## Summary of band gaps for crystals of three elements

This memo collects calculated band gaps for 13 crystals of three elements. The calculations were run with M05 in VASP. The calculations were performed on crystal structures previously relaxed with r2SCAN. The mean atomic mass column follows from the chemical formula and does not depend on the calculations.

```
crystal  structure  mean atomic mass (u)  band gap (eV)
CoPtBr6        R-3                  91.7            2.9
GaAlSb2        R3m                  85.1            1.5
GaAlAs2        R3m                  61.6            2.5
HfGeO3         R3m                  59.8            5.8
In2CdO4     spinel                  58.0            3.6
SrWO4       I4_1/a                  55.9            7.2
ZnGeP2       P-4m2                  50.0            1.6
CaIn2O4     spinel                  47.7            4.6
CoPtF6         R-3                  46.0            3.5
MgIn2O4     spinel                  45.4            4.6
B2TeC        I-42d                  40.3            1.4
MgGeP2       P-4m2                  39.7            1.9
B2SeC        I-42d                  28.2            2.4
```

The band gap ranges from 1.4 eV for B2TeC to 7.2 eV for SrWO4. In this table, the mean atomic mass and the band gap show no clear relation to each other. The mean band gap is 5.2 eV for the 5 crystals that contain oxygen, and 2.2 eV for all the others.